**Calculated minimum optical phonon frequency and elastic constant C44 of crystals of space group P3_221**

For 6 crystals of space group P3_221, the table gives minimum optical phonon frequency and elastic constant C44. The values come from PBE+D3(BJ) calculations that I run in VASP.

<table>
<tr><th>crystal</th><th>min. optical phonon at Γ (cm⁻¹)</th><th>C44 (GPa)</th></tr>
<tr><td>S</td><td>126.75</td><td>11.79</td></tr>
<tr><td>Se</td><td>125.30</td><td>37.19</td></tr>
<tr><td>Te</td><td>81.00</td><td>47.71</td></tr>
<tr><td>HgS</td><td>33.90</td><td>18.69</td></tr>
<tr><td>HgSe</td><td>28.24</td><td>19.32</td></tr>
<tr><td>HgTe</td><td>24.73</td><td>19.00</td></tr>
</table>

The minimum optical phonon frequency tells you little about the elastic constant C44 here. The two show no clear link in this table. The minimum optical phonon frequency hardly separates S (126.75 cm⁻¹) from Se (125.30 cm⁻¹), while the elastic constant C44 does: 11.79 GPa for S, 37.19 GPa for Se. The elastic constant C44 ranges from 11.79 GPa for S up to 47.71 GPa for Te.